The table below collects the density of states near the Fermi level, formation energy, Fermi velocity and mean nearest-neighbour distance of 6 crystals of space group P6/mmm, all of which were calculated at the TPSS level with VASP.

```json
[
  {"crystal": "BaSi2", "DOS within 0.2 eV of the Fermi level (states/eV per atom)": 0.6, "formation energy (eV/atom)": -0.389, "mean Fermi velocity (×10⁵ m/s)": 5.7, "mean nearest-neighbour distance (Å)": 2.74},
  {"crystal": "LaGa2", "DOS within 0.2 eV of the Fermi level (states/eV per atom)": 0.5, "formation energy (eV/atom)": -0.735, "mean Fermi velocity (×10⁵ m/s)": 4.9, "mean nearest-neighbour distance (Å)": 2.76},
  {"crystal": "BaSb2", "DOS within 0.2 eV of the Fermi level (states/eV per atom)": 0.6, "formation energy (eV/atom)": -0.720, "mean Fermi velocity (×10⁵ m/s)": 4.9, "mean nearest-neighbour distance (Å)": 3.26},
  {"crystal": "CaGa2", "DOS within 0.2 eV of the Fermi level (states/eV per atom)": 0.5, "formation energy (eV/atom)": -0.510, "mean Fermi velocity (×10⁵ m/s)": 5.8, "mean nearest-neighbour distance (Å)": 2.74},
  {"crystal": "SrGa2", "DOS within 0.2 eV of the Fermi level (states/eV per atom)": 0.4, "formation energy (eV/atom)": -0.521, "mean Fermi velocity (×10⁵ m/s)": 5.4, "mean nearest-neighbour distance (Å)": 2.82},
  {"crystal": "BaC2", "DOS within 0.2 eV of the Fermi level (states/eV per atom)": 0.3, "formation energy (eV/atom)": 1.134, "mean Fermi velocity (×10⁵ m/s)": 7.8, "mean nearest-neighbour distance (Å)": 2.14}
]
```

The mean nearest-neighbour distance spans the range from 2.14 Å for BaC2 to 3.26 Å for BaSb2. On the whole, the mean nearest-neighbour distance and the Fermi velocity move in opposite directions: where the mean nearest-neighbour distance is larger, the Fermi velocity is usually lower. One pair that goes against it is SrGa2 and LaGa2. Although SrGa2 has the larger mean nearest-neighbour distance, 2.82 Å compared with 2.76 Å, its Fermi velocity of 5.4 ×10⁵ m/s is higher than the 4.9 ×10⁵ m/s of LaGa2.